The table below holds the elastic constant C13, formation energy and Debye temperature of 9 crystals that contain tin, obtained from PET-OMat-S calculations performed in UPET 0.3.1.

```
crystal            C13 (GPa)  formation energy (eV/atom)  elastic Debye temperature (K)
NiAuSn2 (P3m1)            71                       −0.22                            211
AgSn3 (I4/mmm)            52                        0.05                             95
InSn3 (I4/mmm)            36                        0.03                             95
InPdSn2 (P-3m1)           39                       −0.26                            147
VGeSnC (P3m1)             83                        0.65                            203
NiCuSn (I4/mmm)           96                       −0.11                            314
Si4GeSn2C5 (P3m1)         77                        0.35                            558
Ag2PdSn (P3m1)            73                       −0.06                            159
SnPbSe2 (P4/mmm)          13                       −0.50                            195
```

Crystals with a higher Debye temperature tend to have a higher elastic constant C13 as well. The trend does not hold for SnPbSe2 and AgSn3. Although the Debye temperature of SnPbSe2 is higher (195 K versus 95 K), its elastic constant C13, 13 GPa, is lower than that of AgSn3, 52 GPa. With 96 GPa, NiCuSn shows the highest elastic constant C13. SnPbSe2 shows the lowest, with 13 GPa.